Each row of the table below is one of 11 point defects in crystals that contain oxygen. The columns give the maximum gap near the Fermi level and maximum atomic spin moment, which we calculated with LDA in Quantum ESPRESSO 7.5. All structures had been relaxed with PBE before we ran the calculations described here.

| crystal | crystal structure | defect | max. gap near the Fermi level (eV) | max. spin moment of an atom (μB) |
|---|---|---|---|---|
| LiNbO3 | R-3 | Nb interstitial, cell of 41 atoms | 1.93 | 0.11 |
| Ba2SnPbO6 | C2/m | Ba vacancy, cell of 29 atoms | 1.02 | 0.15 |
| YTaO4 | P2/c | Hf-doped, cell of 24 atoms | 3.92 | 0.18 |
| SiO2 | C2 | Sb-doped, cell of 24 atoms | 3.50 | 0.20 |
| MgZn3O4 | Amm2 | Mg vacancy, cell of 31 atoms | 1.35 | 0.25 |
| MgCd2O3 | P-3m1 | Cd vacancy, cell of 23 atoms | 0.62 | 0.26 |
| GaIn3O6 | R3 | W-doped, cell of 40 atoms | 1.00 | 0.35 |
| Al2O3 | R-3c | N-doped, cell of 40 atoms | 4.42 | 0.54 |
| HfO2 | P4_2/mnm | Hf vacancy, cell of 23 atoms | 3.75 | 0.60 |
| KNbO3 | R3m | Nb vacancy, cell of 34 atoms | 2.14 | 0.68 |
| WTeO6 | R-3 | W vacancy, +1% biaxial strain in the (0001) plane, cell of 31 atoms | 0.30 | 0.76 |

Of all the crystals, the W vacancy in WTeO6 had the largest maximum atomic spin moment (0.76 μB), while the Nb interstitial in LiNbO3 had the smallest (0.11 μB). We also compared the maximum atomic spin moment with the maximum gap near the Fermi level, but in this table the two showed no clear relation.